### Table of band gap and density for crystals of space group P6_3mc

For 8 crystals of space group P6_3mc, the band gap and density given below were calculated with LDA using GPAW. The mean atomic mass is determined by the formula and is independent of the calculations.

| crystal | band gap (eV) | density (g/cm³) | mean atomic mass (u) |
|---|---|---|---|
| WC | 0.00 | 14.08 | 97.93 |
| TiAlWC | 0.00 | 8.74 | 67.67 |
| TiRuWC | 0.00 | 11.76 | 86.20 |
| GaInTe2 | 0.00 | 5.90 | 109.94 |
| SiGe3 | 0.17 | 4.74 | 61.49 |
| GaInSe2 | 0.38 | 5.55 | 85.62 |
| GaInS2 | 0.96 | 4.54 | 62.17 |
| GeC | 2.12 | 5.99 | 42.32 |

In the series GaInS2 0.96 eV, GaInSe2 0.38 eV, GaInTe2 0.00 eV, where one element moves down its group of the periodic table, the band gap falls at each step. As the mean atomic mass increases, the band gap tends to decrease.

One departure from the trend concerns GaInSe2 and TiAlWC. The mean atomic mass is 85.62 u for GaInSe2 and 67.67 u for TiAlWC, while the band gap is 0.38 eV and 0.00 eV respectively, so the band gap of GaInSe2 is larger. The mean band gap is 0.00 eV for the 3 crystals that contain tungsten and 0.73 eV for all other crystals in the table.

Measured volumes are usually a little larger than those from LDA, so densities from LDA are slightly too high.